Mean nearest-neighbour distance and minimum direct gap of crystals that contain silicon

The table we put together listed the mean nearest-neighbour distance and minimum direct gap of 12 crystals that contain silicon, all calculated with r2SCAN in GPAW 26.7.0.

| crystal | mean nearest-neighbour distance (Å) | minimum direct gap (eV) |
|---|---|---|
| Rb2PtSi2 (P-3m1) | 2.7125 | 0.27 |
| Ca3SiO (Pm-3m) | 2.5481 | 0.22 |
| SiGe7 (P-43m) | 2.4329 | 0.76 |
| SiGe5 (P3m1) | 2.4294 | 0.69 |
| Ru4Si3Ge (R3) | 2.4024 | 0.35 |
| Si5Ge3 (P3m1) | 2.3820 | 0.88 |
| Si5Ge3 (Pmm2) | 2.3817 | 0.81 |
| Si5Ge3 (Pm) | 2.3719 | 0.91 |
| Si7Ge (I-42m) | 2.3638 | 0.88 |
| NiSi3P4 (I-42m) | 2.1990 | 0.63 |
| Tl2SiF6 (Fm-3m) | 1.9987 | 5.30 |
| Zr2Si2SO7 (Cm) | 1.7507 | 3.60 |

We saw mean nearest-neighbour distance run against minimum direct gap in the main, so that a larger minimum direct gap usually went with a smaller mean nearest-neighbour distance. Take Si5Ge3 (P3m1) and NiSi3P4. Si5Ge3 (P3m1) had a larger minimum direct gap (0.88 eV vs. 0.63 eV) but a larger mean nearest-neighbour distance (2.3820 Å vs. 2.1990 Å), which went against the trend.

Another case like that was SiGe7 versus Ru4Si3Ge. The minimum direct gap of SiGe7 came out at 0.76 eV and that of Ru4Si3Ge at 0.35 eV, so SiGe7 was ahead there, but the mean nearest-neighbour distance of SiGe7 was larger at 2.4329 Å, compared with 2.4024 Å for Ru4Si3Ge. For mean nearest-neighbour distance, the range ran from 1.7507 Å for Zr2Si2SO7 up to 2.7125 Å for Rb2PtSi2.